# Density and maximum atomic spin moment of crystals that contain iron

Calculations with PBEsol in VASP provide the density and maximum atomic spin moment of the 17 crystals that contain iron compiled below. The mean atomic mass is not a result of the calculations but follows directly from the chemical formula.

\begin{tabular}{lrrrr}
\hline
crystal & structure & density (g/cm³) & max. spin moment of an atom (μB) & mean atomic mass (u) \\
\hline
FeCN2 & P-6m2 & 4.112 & 3.27 & 24.0 \\
LiFeSbO4 & Pnma & 4.992 & 3.71 & 35.5 \\
NaY2FeO6 & R-3 & 5.041 & 2.33 & 35.3 \\
ScFe3B2 & P6/mmm & 6.317 & 1.16 & 39.0 \\
FeTe & zinc blende & 6.362 & 2.26 & 91.7 \\
FeSe & R-3m & 7.247 & 2.75 & 67.4 \\
Fe3Si & Pm-3n & 7.412 & 2.05 & 48.9 \\
Fe13Co3 & P4/mmm & 8.544 & 2.44 & 56.4 \\
FePb2TeO6 & Fm-3m & 8.883 & 3.66 & 69.4 \\
FeCoNiCu & Pmm2 & 9.112 & 2.51 & 59.3 \\
Fe2Co5Ni3 & P3m1 & 9.206 & 2.13 & 58.2 \\
Fe3Pd & Cu3Au type & 9.239 & 2.63 & 68.5 \\
FeWSi2 & Amm2 & 9.491 & 0.91 & 74.0 \\
Fe7Pd6Pt & P4/mmm & 10.985 & 2.90 & 87.5 \\
Fe13Pt3 & P4/mmm & 11.157 & 2.72 & 82.0 \\
FeNi2Au & R-3m & 12.202 & 2.71 & 92.6 \\
FeNi2Pt & Imma & 12.715 & 2.93 & 92.1 \\
\hline
\end{tabular}

Across the table, mean atomic mass and density tend to increase together: crystals with a higher mean atomic mass mostly have a higher density. Comparing FeTe with Fe2Co5Ni3 gives a counterexample. The mean atomic mass of FeTe (91.7 u) exceeds that of Fe2Co5Ni3 (58.2 u), while the density of FeTe (6.362 g/cm³) is lower than that of Fe2Co5Ni3 (9.206 g/cm³). The volume per atom is 23.940 Å³ for FeTe and 10.505 Å³ for Fe2Co5Ni3. This difference outweighs the heavier atoms of FeTe, which is why FeTe is the less dense crystal. For FeTe and FeNi2Pt, the mean atomic mass is almost the same (91.7 u versus 92.1 u), whereas the density differs distinctly (6.362 g/cm³ versus 12.715 g/cm³). A mean density of 11.619 g/cm³ is found for the 3 crystals that contain platinum, against 7.726 g/cm³ for the rest. The calculations say nothing about whether all of these crystals can be made, and some of them exist only on paper.